# A table of band gap and ionisation energy for films with (110) faces

The table below lists the band gap and ionisation energy of 17 films with (110) faces, all calculated with PBEsol in VASP.

| crystal | crystal structure | film | band gap (eV) | ionisation energy (eV) |
|---|---|---|---|---|
| CdS(110) | zinc blende | 10.3 Å | 1.547 | 5.95 |
| CsCl(110) | CsCl type | 5.8 Å | 4.449 | 5.48 |
| SiCO4(110) | C222_1 | 4.4 Å | 6.295 | 8.58 |
| RbBr(110) | CsCl type | 11.5 Å | 3.699 | 5.26 |
| MgS(110) | rock salt | 3.7 Å | 2.101 | 5.44 |
| AlSb(110) | zinc blende | 8.7 Å | 0.646 | 4.89 |
| InCuSe2(110) | I-42d | 6.1 Å | 0.625 | 5.17 |
| LiCl(110) | rock salt | 14.3 Å | 5.192 | 6.68 |
| Ca3CdO4(110) | P4/mmm | 9.5 Å | 1.901 | 4.19 |
| GaAlAs2(110) | Pmn2_1 | 3.6 Å | 0.284 | 5.05 |
| NaLiCl2(110) | P4/mmm | 13.4 Å | 5.330 | 6.70 |
| Sc4GaN5(110) | C2/m | 5.9 Å | 1.090 | 3.49 |
| Sc2Si2O7(110) | C2/m | 15.2 Å | 4.069 | 7.22 |
| Si(110) | Ia-3 | 9.3 Å, H-capped | 0.374 | 4.45 |
| LiSi2N3(110) | Cmc2_1 | 13.8 Å | 3.720 | 5.60 |
| Si2N2O(110) | Cmc2_1 | 4.7 Å | 3.383 | 6.83 |
| LiAgCl2(110) | P4/mmm | 13.3 Å | 1.158 | 4.85 |

Looking down the ionisation energy column, the largest value belongs to SiCO4(110) (8.58 eV) and the smallest to Sc4GaN5(110) (3.49 eV). The band gap and the ionisation energy mostly go up together in this table: a larger band gap usually comes with a higher ionisation energy. Not all crystals follow this pattern. The band gap is larger for Ca3CdO4(110) (1.901 eV) than for InCuSe2(110) (0.625 eV), whereas the ionisation energy of Ca3CdO4(110) (4.19 eV) is lower than that of InCuSe2(110) (5.17 eV). The mean ionisation energy is 6.71 eV among the 4 crystals that contain oxygen, compared with 5.31 eV among the rest.